# Calculated density of states near the Fermi level and formation energy of crystals that contain molybdenum

Listed below are 15 crystals that contain molybdenum together with their density of states near the Fermi level and formation energy, as calculated in VASP 6.6.1 at the PBEsol level.

```
crystal,structure,DOS within 0.2 eV of the Fermi level (states/eV per atom),formation energy (eV/atom)
NaMoSO,R3m,0.396,-1.189
TiMoP2,Imm2,0.215,-1.011
TiMo4N5,R-3m,0.608,-0.652
CoMoSi4,R-3m,0.418,-0.325
VMoS5,I4mm,0.634,-0.229
CoMoGe,P-62m,1.073,-0.172
NbCo6Mo,P4/mmm,0.983,-0.142
Cr2Mo2C3,C2/m,0.655,-0.104
TaMo3,P2/m,0.440,-0.098
Nb3Mo4,C2/m,0.555,-0.092
TiMo,Cmme,1.390,-0.026
RuMo2,CdI2 type,1.314,0.199
AlRhMo,Pmmm,1.066,0.226
Ni3Ag4Mo,R3m,0.982,0.298
CoMo2,fluorite,1.303,0.654
```

Of the crystals listed, CoMo2 has the highest formation energy (0.654 eV/atom) and NaMoSO the lowest (-1.189 eV/atom). The density of states near the Fermi level and the formation energy tend to rise together: a higher density of states near the Fermi level mostly goes with a higher formation energy.

Compare CoMoGe with Nb3Mo4. The density of states near the Fermi level is 1.073 states/eV per atom for CoMoGe and 0.555 states/eV per atom for Nb3Mo4, so CoMoGe has the higher density of states near the Fermi level, but its formation energy is lower: -0.172 eV/atom against -0.092 eV/atom. Compare also VMoS5 with TaMo3. Of the two, VMoS5 has the higher density of states near the Fermi level, 0.634 states/eV per atom as opposed to 0.440 states/eV per atom, and yet the lower formation energy, -0.229 eV/atom as opposed to -0.098 eV/atom. Of the crystals in the table, 3 contain titanium. Their formation energy averages -0.563 eV/atom, against -0.081 eV/atom for the others.